The table lists the lattice parameter b, volume per atom and lattice parameter c of 11 crystals of space group P2/m that contain nickel, calculated with r2SCAN in the unnamed code. Mean atomic masses are given by the formula of each crystal and are not calculated results.

```
crystal,b (Å),mean atomic mass (u),volume per atom (Å³),c (Å)
Ni2CuAgSn4,4.0449,95.46,18.78,7.07
Ni2CuAuSn4,4.0770,106.59,18.70,7.06
Ni2CuPdSn4,4.0368,95.27,18.17,6.96
NiIr2RuSi8,3.9323,64.07,14.60,6.91
In4Ni7Au,4.2400,88.93,14.03,7.51
CoNiIrRuSi8,3.8139,52.97,13.81,6.86
CoNi2RuSi8,3.7972,41.84,13.27,6.69
Co2NiRuSi8,3.7993,41.86,13.17,6.66
Mn3Co2Ni7,3.5891,57.79,11.34,7.87
MnFe2Co2Ni7,3.5186,57.95,10.98,7.85
Fe3Co2Ni7,3.4955,58.02,10.87,7.85
```

Crystals with a larger volume per atom tend to have a larger lattice parameter b as well, though not without exception. Ni2CuAgSn4 and In4Ni7Au go against this tendency: Ni2CuAgSn4 has the larger volume per atom of the two (18.78 Å³ against 14.03 Å³), yet its lattice parameter b, 4.0449 Å, is smaller than that of In4Ni7Au, 4.2400 Å.

With 4.2400 Å, In4Ni7Au has the largest lattice parameter b of all, while the lattice parameter b of Fe3Co2Ni7, 3.4955 Å, is the smallest in the table. Taking the 6 crystals that contain cobalt as a group, their mean lattice parameter b is 3.6689 Å, against 4.0662 Å for all others.

Whether every one of these crystals can actually be made is not settled by such calculations. Some are known only on paper.